### Point defects in crystals that contain zinc, computed change in volume per atom and distance to the site's neighbours

Calculated change in volume per atom and distance to the site's neighbours for 16 point defects in crystals that contain zinc follow. Method: MACE-MPA-0, program: MACE.

| crystal | crystal structure | defect | change in volume (%) | mean distance to neighbours (Å) |
|---|---|---|---|---|
| MgZn2O3 | Cmc2_1 | Br-doped, cell of 24 atoms | 6.0 | 2.455 |
| MgZnO2 | R-3m | Cl-doped, cell of 28 atoms | 5.2 | 2.420 |
| ZnAl2O4 | spinel | Sn-doped, cell of 28 atoms | 3.1 | 2.089 |
| Cu2ZnSnSe4 | I-42m | Hg-doped, cell of 32 atoms | 2.7 | 2.685 |
| MgZnAl4O8 | F-43m | 12.5% N | 2.6 | 1.973 |
| InGaZnO4 | R3m | Au-doped, cell of 28 atoms | 2.5 | 2.258 |
| ZnSb2O4 | P4_2/mbc | Cu-doped, cell of 28 atoms | 1.5 | 2.154 |
| ZnCu2SnSe3S | Cm | Br-doped, cell of 32 atoms | 1.3 | 2.845 |
| Zn2CdCuO4 | P3m1 | 6.25% F | 1.2 | 2.296 |
| Zn3Cd3SeS5 | P3m1 | Br-doped, cell of 36 atoms | 1.1 | 2.858 |
| ZnGeO3 | R-3 | 25% Cr | 0.3 | 1.975 |
| MgZn2CdO4 | Pm | Al-doped, cell of 32 atoms | -0.5 | 1.814 |
| Zn2GaCuS4 | I-42m | Al-doped, cell of 32 atoms | -0.5 | 2.299 |
| Zn5TeSe2S2 | Imm2 | P-doped, cell of 30 atoms | -0.6 | 2.314 |
| Zn2Cd2SeS3 | R3m | Au-doped, cell of 48 atoms | -0.6 | 2.514 |
| HfZn2SnO6 | R3 | Nb-doped, cell of 40 atoms | -0.6 | 2.043 |

No clear link between distance to the site's neighbours and change in volume per atom appears in these data. Au-doped InGaZnO4 and Al-doped Zn2GaCuS4 have nearly the same distance to the site's neighbours (2.258 Å, 2.299 Å) but clearly different change in volume per atom (2.5 %, -0.5 %). Averaged over the 4 crystals that contain magnesium, change in volume per atom is 3.3 %. Over the remaining crystals it is 1.0 %.